## Crystals of space group P4mm: formation energy, bulk modulus and volume per atom

Listed here are 10 crystals of space group P4mm with their formation energy, bulk modulus and volume per atom. I obtained every value from PET-OMat-S calculations run in UPET 0.3.1.

```
crystal      formation energy (eV/atom)  bulk modulus (GPa)  volume per atom (Å³)
MnFeCo2Ni2                        0.016                  88                11.065
MgV2C2                            0.000                  92                14.335
Mn3Ni3Sn2                        -0.043                  96                13.825
CoCu2Ag3                          0.159                 113                14.661
Ti2AlCu                          -0.242                 115                15.342
Al2CuPt                          -0.372                 126                14.561
Mn3ZnAl5Cu3                      -0.235                 127                13.183
CoPd3Si2Ge2                      -0.346                 146                14.472
Ga2Fe3Co3C                       -0.113                 175                11.137
Ti3TaNb4Ru8                      -0.409                 216                15.530
```

Where the formation energy is higher, the bulk modulus tends to be lower. The tendency does not hold for Ga2Fe3Co3C and Al2CuPt. Although Ga2Fe3Co3C has the higher formation energy, -0.113 eV/atom compared with -0.372 eV/atom, its bulk modulus of 175 GPa is higher than the 126 GPa of Al2CuPt. The calculations do not establish that each of these crystals can be made, and some of them are purely hypothetical.